### Maximum atomic spin moments of crystals that contain vanadium

Below are 6 crystals that contain vanadium with their maximum atomic spin moments. The values come from calculations with LDA (VWN), run in FLEUR. Before these calculations, the structures were relaxed with r2SCAN. Mean atomic mass is fixed by the formula. It is not an output of the calculations.

| crystal | structure | max. spin moment of an atom (μB) | mean atomic mass (u) |
|---|---|---|---|
| Nb2VCN2 | I4mm | 0.000 | 46.1 |
| VCl | rock salt | 2.718 | 43.2 |
| V4GaTe8 | F-43m | 1.471 | 99.6 |
| HfVO4 | P4/mmm | 1.005 | 48.9 |
| V4GaS8 | F-43m | 0.000 | 40.8 |
| V6AlSn | Pm-3 | 0.000 | 56.4 |

No clear tendency connects the maximum atomic spin moment with the mean atomic mass in these crystals.